The Young's modulus, elastic constant C44 and density given here for 9 crystals that contain germanium are calculated values, obtained with PET-OMat-S in UPET.

```
crystal                Young's modulus (GPa)  C44 (GPa)  density (g/cm³)
Rh6SiGe (P4/mmm)                         219     112.93             10.7
HfVGe2 (R-3m)                             91      83.88              8.8
ScAuGe (half-Heusler)                     96      54.11              8.4
Ni2Ge3 (P-3m1)                            45      17.00              7.4
GdV2Ge2 (I4/mmm)                         127      85.58              7.6
Co2Pt2SiGe (P3m1)                        140      62.00             12.0
ZrAgGe (I4/mmm)                          142      44.39              8.0
Ge2SnTe2Se (P3m1)                         43      21.21              5.8
NiSiGe (half-Heusler)                     84      28.33              6.1
```

Crystals with a higher Young's modulus tend to have a higher density as well. One departure is seen for GdV2Ge2, whose Young's modulus of 127 GPa is higher than the 91 GPa of HfVGe2, while its density of 7.6 g/cm³ is lower than the 8.8 g/cm³ of HfVGe2. The highest density in the table is found for Co2Pt2SiGe (12.0 g/cm³), the lowest for Ge2SnTe2Se (5.8 g/cm³).